The 10 films with (100) faces below are listed with their density of states near the Fermi level, surface energy and mean nearest-neighbour distance, computed by LDA in the unnamed plane-wave code.

```
crystal,crystal structure,film,DOS within 0.2 eV of the Fermi level (states/eV per atom),surface energy (J/m²),mean nearest-neighbour distance (Å)
TaW(100),Cmmm,6.4 Å,1.568,4.054,2.6230
TaRe(100),Cmmm,11.0 Å,0.835,3.866,2.6298
TiW(100),Cmmm,7.8 Å,1.214,2.977,2.5946
ZrHfC(100),Pmn2_1,6.6 Å,0.711,2.763,2.1545
NiGe(100),Pnma,7.9 Å,0.549,2.184,2.3220
TiAg(100),P4/nmm,5.7 Å,1.097,1.989,2.6794
TiGe2(100),Fddd,7.4 Å,0.842,1.936,2.5214
TiIrO4(100),Cmmm,6.4 Å,0.480,1.532,1.8783
LaPd2As2(100),I4/mmm,10.6 Å,0.389,1.291,2.5822
Ni2SiGe(100),P2_1,4.5 Å,0.413,0.951,2.3000
```

No crystal in the table exceeds TaW(100) in density of states near the Fermi level (1.568 states/eV per atom), and none falls below LaPd2As2(100) (0.389 states/eV per atom). Crystals with a higher density of states near the Fermi level tend to have a higher surface energy. Counter to this, TiAg(100) combines a higher density of states near the Fermi level than TaRe(100) (1.097 states/eV per atom against 0.835 states/eV per atom) with a lower surface energy (1.989 J/m² against 3.866 J/m²).